# Mean nearest-neighbour distance and band gap, computed for films that contain sodium

This table contains 9 films that contain sodium with their mean nearest-neighbour distance and band gap, calculated with PBEsol in VASP.

| crystal | crystal structure | film | mean nearest-neighbour distance (Å) | band gap (eV) |
|---|---|---|---|---|
| Na6ZnGe2(010) | C2/m | 5.2 Å | 2.7029 | 0.0 |
| Na2CdSnS4(001) | I-42m | 9.9 Å | 2.5672 | 0.4 |
| NaInTeSe(100) | C2/m | 8.0 Å | 2.7588 | 1.8 |
| NaBiSeS(11-20) | R3m | 4.1 Å | 2.6025 | 2.1 |
| NaLaO2(001) | I4_1/amd | 5.7 Å | 2.3439 | 2.1 |
| Na2Li3Br5(001) | – | 14 Å, Na at the surface | 2.7009 | 4.7 |
| Na3Li2Cl5(001) | – | 14 Å, Li at the surface | 2.6053 | 4.9 |
| NaCl(001) | rock salt | 8.4 Å | 2.7731 | 5.0 |
| NaClO3(001) | P2_1/m | 6.2 Å | 1.7049 | 5.4 |

The largest value of mean nearest-neighbour distance belongs to NaCl(001) (2.7731 Å), the smallest to NaClO3(001) (1.7049 Å). Mean nearest-neighbour distance and band gap show no clear relation in this table.